The table below lists the volume per atom and net spin moment per atom of 8 crystals that contain zirconium, calculated with rVV10 in the unnamed plane-wave code. The mean atomic mass is not a calculated result. It follows directly from the formula.

```json
[
  {"crystal": "ZrMoS4", "structure": "P2/m", "volume per atom (Å³)": 20.42, "mean atomic mass (u)": 53, "net moment per atom (μB)": 0.1},
  {"crystal": "ZrMo2Sn2S10", "structure": "P-3m1", "volume per atom (Å³)": 21.38, "mean atomic mass (u)": 56, "net moment per atom (μB)": 0.0},
  {"crystal": "ZrVMo2Se8", "structure": "P-3m1", "volume per atom (Å³)": 22.14, "mean atomic mass (u)": 80, "net moment per atom (μB)": 0.1},
  {"crystal": "ZrTi2VSe8", "structure": "P-3m1", "volume per atom (Å³)": 22.92, "mean atomic mass (u)": 72, "net moment per atom (μB)": 0.1},
  {"crystal": "ZrMoSe4", "structure": "P2/m", "volume per atom (Å³)": 23.18, "mean atomic mass (u)": 84, "net moment per atom (μB)": 0.1},
  {"crystal": "Zr2MoSe6", "structure": "C2/m", "volume per atom (Å³)": 24.24, "mean atomic mass (u)": 84, "net moment per atom (μB)": 0.2},
  {"crystal": "ZrHf2VSe8", "structure": "P-3m1", "volume per atom (Å³)": 24.62, "mean atomic mass (u)": 94, "net moment per atom (μB)": 0.1},
  {"crystal": "Zr2MoSnTe8", "structure": "P2/m", "volume per atom (Å³)": 31.37, "mean atomic mass (u)": 118, "net moment per atom (μB)": 0.1}
]
```

Where the mean atomic mass is higher, the volume per atom is usually larger too. ZrTi2VSe8 and ZrVMo2Se8 break the rule: ZrVMo2Se8 has a higher mean atomic mass (80 u against 72 u) and still a smaller volume per atom (22.14 Å³ against 22.92 Å³). Start with the extremes: the volume per atom is largest for Zr2MoSnTe8, at 31.37 Å³, and smallest for ZrMoS4, at 20.42 Å³.